Listed here are 6 films with (010) faces together with their electron affinity and surface energy. All values were obtained from PBEsol calculations carried out in the unnamed plane-wave code.

```
crystal          crystal structure    film  electron affinity (eV)  surface energy (J/m²)
Pb2TeSe(010)                  C2/m   4.4 Å                   3.511                   0.25
SnPb4TeSe4(010)                R3m   8.7 Å                   3.812                   0.35
ThZrTiO6(010)                   Cm   3.9 Å                   3.042                   0.85
Li3AlGa2O6(010)                 Cm   4.6 Å                   3.796                   0.90
La2ScInO6(010)              P2_1/c  11.3 Å                   2.740                   1.17
GaHO2(010)                    Pnma   4.5 Å                   5.655                   1.23
```

Within this set, the surface energy does not follow the electron affinity in any recognizable way. At 5.655 eV, GaHO2(010) has the largest electron affinity in the table, and La2ScInO6(010), at 2.740 eV, has the smallest.